Maximum shift of a host atom and defect formation energy for a set of point defects in crystals that contain silicon

Given below are maximum shift of a host atom and defect formation energy of 12 point defects in crystals that contain silicon, as calculated with SevenNet-0 using SevenNet 0.13.0.

\begin{tabular}{lrrrr}
\hline
crystal & crystal structure & defect & max. shift of a host atom (Å) & defect formation energy (eV) \\
\hline
SiGe4 & Imma & Si-on-Ge antisite (site 4 of 4), cell of 30 atoms & 0.05 & 0.0 \\
SiGe3O8 & Immm & O vacancy (site 3 of 3), cell of 35 atoms & 0.10 & 4.7 \\
ZrTiCoSi2 & I-4m2 & Co vacancy, cell of 24 atoms & 0.15 & 1.7 \\
WSiC2 & P6\_3mc & W-on-Si antisite, cell of 32 atoms & 0.17 & 1.1 \\
Si2GeN4 & I-42d & Li interstitial, cell of 29 atoms & 0.17 & 1.4 \\
Y3Si2F & P-4m2 & F vacancy, cell of 23 atoms & 0.20 & 4.9 \\
LaAlSi & I4\_1md & La-on-Al antisite, cell of 30 atoms & 0.26 & 1.8 \\
Sc2TiSiO7 & Cm & O vacancy (site 4 of 5), cell of 32 atoms & 0.29 & 6.6 \\
CoNi3Si8 & I4/mmm & Ni-on-Si antisite, cell of 24 atoms & 0.30 & -0.8 \\
SiC & I-4m2 & O interstitial, +1\% biaxial strain in the (001) plane, cell of 33 atoms & 0.33 & 0.4 \\
SiGe7 & Amm2 & Ge vacancy (site 1 of 5), cell of 31 atoms & 0.38 & 1.7 \\
WSiGe & Pm & Si vacancy (next to 4 Ge, 1 Si and 5 W), cell of 23 atoms & 0.41 & 0.7 \\
\hline
\end{tabular}

The largest maximum shift of a host atom is found for the Si vacancy in WSiGe (0.41 Å), the smallest for the Si-on-Ge antisite in SiGe4 (0.05 Å). Knowing the maximum shift of a host atom of a crystal here says little about its defect formation energy. Neutral defects are considered. Energies are given for atoms exchanged with the pure elements.